### Mean nearest-neighbour distance, maximum zone-centre phonon frequency without LO shift, minimum direct gap and minimum optical phonon frequency for crystals of space group R-3m

Calculations with r2SCAN in the unnamed code gave the mean nearest-neighbour distance, maximum zone-centre phonon frequency without LO shift, minimum direct gap and minimum optical phonon frequency shown here. The table contains 8 crystals of space group R-3m.

| crystal | mean nearest-neighbour distance (Å) | max. phonon at Γ, no LO shift (cm⁻¹) | minimum direct gap (eV) | min. optical phonon at Γ (cm⁻¹) |
|---|---|---|---|---|
| NaYO2 | 2.34 | 485.7 | 5.16 | 135.3 |
| GaAlN2 | 2.05 | 714.9 | 3.58 | 201.8 |
| LaAgO2 | 2.14 | 575.4 | 3.46 | 84.3 |
| LiScS2 | 2.60 | 371.9 | 2.80 | 180.3 |
| Y2ScInN4 | 2.35 | 597.9 | 1.86 | 95.0 |
| CuBiO2 | 1.95 | 628.4 | 1.54 | 16.2 |
| LaY4N5 | 2.48 | 555.1 | 0.78 | 52.1 |
| SnPb6S7 | 2.97 | 237.1 | 0.48 | -34.0 |

Among these crystals, the mean nearest-neighbour distance is largest for SnPb6S7 (2.97 Å). It is smallest for CuBiO2 (1.95 Å). The mean nearest-neighbour distance mostly falls as the maximum zone-centre phonon frequency without LO shift rises. Crystals with a higher maximum zone-centre phonon frequency without LO shift usually show a smaller mean nearest-neighbour distance. Against the trend, the mean nearest-neighbour distance of GaAlN2 is larger than that of CuBiO2, at 2.05 Å against 1.95 Å. This holds although the maximum zone-centre phonon frequency without LO shift of GaAlN2 is higher, at 714.9 cm⁻¹ against 628.4 cm⁻¹. The phonon frequencies below follow the usual convention for imaginary modes. A negative value marks an imaginary frequency. It means the structure, in this form, is not stable.